The table below lists the lattice parameter a and bulk modulus of 16 crystals of space group P3m1 that contain arsenic, all calculated with MACE-MPA-0 in MACE.

```
crystal       a (Å)  bulk modulus (GPa)
In6AsP5        4.25                66.0
Al4B4As3P5     3.57                96.3
Al3Sb2As       4.27                56.9
SrMgCuAs2      4.27                49.0
EuCd2SbAs      4.63                45.4
Ga3SbAs2       4.17                51.7
Ga4In4Sb3As5   4.35                49.2
TaNbAsP        3.34               184.4
Al6As5P        4.01                85.8
GaAl3As4       4.05                80.3
In6As3P2N      4.20                61.6
Ga6Sb5As       4.34                49.5
AlBAsN         3.29               118.4
In6SbAs5       4.43                48.8
VMnAsP         3.25               122.7
Al2InAs3       4.15                67.2
```

EuCd2SbAs has the largest lattice parameter a in the table (4.63 Å), and VMnAsP has the smallest lattice parameter a (3.25 Å). Going up in lattice parameter a, the bulk modulus mostly goes down: a larger lattice parameter a tends to come with a lower bulk modulus.

In6AsP5 and Ga3SbAs2 go against it. The lattice parameter a of In6AsP5 is larger than that of Ga3SbAs2 (4.25 Å and 4.17 Å), but the bulk modulus of In6AsP5 is higher: 66.0 GPa compared with 51.7 GPa. A similar lattice parameter a doesn't mean a similar bulk modulus here. TaNbAsP and AlBAsN have 3.34 Å and 3.29 Å, but 184.4 GPa and 118.4 GPa.